We consider 9 crystals of space group Pm. Their density and mean nearest-neighbour distance were calculated with MACE 0.3.16 at the MACE-MPA-0 level and are listed below. The column with the mean atomic mass requires no calculation, since it is determined by the formula alone.

```
crystal,density (g/cm³),mean nearest-neighbour distance (Å),mean atomic mass (u)
Pt3IrSi4,12.29,2.43,111
MnCo2Pd5,10.16,2.60,88
Zn3CdSe4,5.13,2.51,78
Co2PdPtSi4,8.30,2.32,66
FeCo2Ni5,8.76,2.48,58
Hf2TiMoO8,7.70,2.02,52
Ti7IrSi8,5.38,2.46,47
Mg2SiSnN4,4.11,1.89,31
Mg3ZnO4,3.45,1.99,25
```

As the mean atomic mass increases, the mean nearest-neighbour distance mostly increases too. Pt3IrSi4 and Zn3CdSe4 form an exception: with mean atomic mass values of 111 u and 78 u, the mean nearest-neighbour distance of Pt3IrSi4 (2.43 Å) is smaller than that of Zn3CdSe4 (2.51 Å).